### Calculated minimum direct gap and formation energy of crystals that contain arsenic

We calculated the minimum direct gap and formation energy of 15 crystals that contain arsenic with PBE, using CP2K 2026.2, and collected the results in the table below. The mean atomic mass in the table comes straight from the formula, not from the calculations.

| crystal | structure | minimum direct gap (eV) | mean atomic mass (u) | formation energy (eV/atom) |
|---|---|---|---|---|
| AlInAsP | P3m1 | 0.581 | 61.9 | −0.366 |
| Al4SbAs2P | Cm | 0.960 | 51.3 | −0.428 |
| LiZr2AsO6 | P4/mmm | 1.051 | 36.0 | −2.079 |
| B5Sb3As2 | R3m | 0.855 | 56.9 | 0.301 |
| ScGaInAs3 | P3m1 | 0.209 | 75.7 | −0.435 |
| Li3AsO4 | Pmn2_1 | 4.293 | 20.0 | −1.850 |
| BaCd2As2 | P-3m1 | 0.159 | 102.4 | −0.640 |
| Ga4As3P | P-43m | 0.421 | 66.8 | −0.380 |
| Al3In2SbAs4 | R3m | 0.151 | 73.2 | −0.313 |
| Al4GaAs4P | R3m | 1.255 | 50.8 | −0.500 |
| Ga7AsP6 | R3m | 1.112 | 53.5 | −0.443 |
| Al2GaSb2As | Imm2 | 0.424 | 73.7 | −0.251 |
| ScAsO4 | I-4 | 4.552 | 30.6 | −2.061 |
| Al2SbAs | C222 | 1.197 | 62.7 | −0.330 |
| Au2SbAsO8 | C2 | 1.881 | 59.9 | −0.618 |

Looking at the minimum direct gap, ScAsO4 comes out on top with 4.552 eV, and Al3In2SbAs4 comes last with 0.151 eV. There is a tendency for a larger minimum direct gap to come with a lower mean atomic mass, with some exceptions.

For Au2SbAsO8 against LiZr2AsO6 it works the other way: the larger minimum direct gap belongs to Au2SbAsO8 (1.881 eV against 1.051 eV), but the mean atomic mass of Au2SbAsO8 is higher (59.9 u against 36.0 u). A further exception shows up for Al2SbAs and Al4SbAs2P. With 1.197 eV against 0.960 eV, Al2SbAs has the larger minimum direct gap of the two, while its mean atomic mass (62.7 u) is higher than that of Al4SbAs2P (51.3 u). The 4 crystals that contain oxygen have a mean minimum direct gap of 2.944 eV, compared with 0.666 eV for the others.